# Computed Fermi velocity and density of states near the Fermi level for crystals of space group C2/m

In this table, 9 crystals of space group C2/m appear with their Fermi velocity and density of states near the Fermi level. None of the numbers were measured. All were calculated with PBEsol in VASP.

| crystal | mean Fermi velocity (×10⁵ m/s) | DOS within 0.2 eV of the Fermi level (states/eV per atom) |
|---|---|---|
| NiPtRu2 | 3.046 | 1.4 |
| MnCoNi2 | 2.402 | 1.3 |
| NiAu | 2.300 | 1.2 |
| CoPt | 3.279 | 1.1 |
| FePt3 | 3.465 | 1.1 |
| InAs | 10.622 | 0.5 |
| Au3Pt | 7.516 | 0.4 |
| AlGa | 12.786 | 0.4 |
| Al2CuRh | 7.003 | 0.3 |

A higher density of states near the Fermi level usually comes with a lower Fermi velocity in this table, with some exceptions. For NiPtRu2 and NiAu the tendency is reversed: density of states near the Fermi level 1.4 states/eV per atom against 1.2 states/eV per atom, Fermi velocity 3.046 ×10⁵ m/s against 2.300 ×10⁵ m/s, so NiPtRu2 has the higher density of states near the Fermi level but the higher Fermi velocity. Of all entries, NiPtRu2 has the highest density of states near the Fermi level (1.4 states/eV per atom) and Al2CuRh the lowest (0.3 states/eV per atom). Averaged over the 3 crystals that contain nickel, the density of states near the Fermi level is 1.3 states/eV per atom, against 0.6 states/eV per atom for the rest.